Calculated longitudinal speed of sound, Young's modulus and Poisson's ratio of crystals that contain niobium

The following table gives the longitudinal speed of sound, Young's modulus and Poisson's ratio of 9 crystals that contain niobium, as calculated with MACE-MPA-0 in MACE.

```
crystal            longitudinal speed of sound (km/s)  Young's modulus (GPa)  Poisson's ratio
NbAg3S4 (P-43m)                                   3.1                   28.1           0.2885
Ti2NbN3 (Cmcm)                                    8.3                  336.6           0.2902
Hf2NbAl3C6 (C2)                                   6.7                  258.5           0.2772
TaNb3C4 (Pm-3m)                                   8.0                  479.5           0.2709
BaSrHfNbO6 (Pmmm)                                 6.2                  201.7           0.2846
ScNb2VB4 (Amm2)                                   8.5                  365.6           0.2539
Zr2TiNbSi8 (Pmm2)                                 7.5                  231.8           0.2319
TiTa2NbV2C4 (Pm)                                  6.6                  288.3           0.3105
TaNb5O15 (P1)                                     5.2                  103.8           0.2956
```

The Young's modulus was highest for TaNb3C4, at 479.5 GPa, and lowest for NbAg3S4, at 28.1 GPa. Crystals with a higher Young's modulus generally also had a higher longitudinal speed of sound. This did not hold for TiTa2NbV2C4 and Zr2TiNbSi8. The Young's modulus of TiTa2NbV2C4, 288.3 GPa, exceeded that of Zr2TiNbSi8, 231.8 GPa, but the longitudinal speed of sound of TiTa2NbV2C4 was lower, at 6.6 km/s against 7.5 km/s.